Values of maximum shift of a host atom and gap between filled and empty levels for point defects in crystals that contain hafnium

We calculated the maximum shift of a host atom and gap between filled and empty levels of 9 point defects in crystals that contain hafnium with PBE+D3(BJ), using VASP 6.6.1, and collected the results in this table.

| crystal | crystal structure | defect | max. shift of a host atom (Å) | gap between filled and empty levels (eV) |
|---|---|---|---|---|
| Zr2Hf2SnS10 | P-3m1 | Zr-on-Hf antisite, cell of 45 atoms | 0.02 | 0.76 |
| ZrHfS4 | P-3m1 | Hf interstitial, cell of 25 atoms | 0.16 | 0.00 |
| ZrHf2Se2S4 | C2/m | Se-on-Hf antisite, cell of 27 atoms | 0.09 | 0.76 |
| HfSn2SeS5 | P3m1 | S vacancy (site 2 of 5), cell of 35 atoms | 0.69 | 0.64 |
| HfSnSeS3 | P3m1 | S vacancy (site 1 of 3), cell of 23 atoms | 0.67 | 0.54 |
| HfSnS4 | P-3m1 | S-on-Sn antisite, cell of 24 atoms | 0.10 | 0.93 |
| Hf2Pt2SeS7 | Cm | Hf interstitial, cell of 25 atoms | 1.79 | 0.26 |
| HfSe2 | CdI2 type | Hf interstitial, cell of 28 atoms | 0.08 | 0.00 |
| Hf3Se2S4 | P-3m1 | H interstitial, cell of 37 atoms | 0.11 | 0.00 |

There is no clear connection between the maximum shift of a host atom and the gap between filled and empty levels for these crystals. The maximum shift of a host atom ranges from 0.02 Å for the Zr-on-Hf antisite in Zr2Hf2SnS10 up to 1.79 Å for the Hf interstitial in Hf2Pt2SeS7.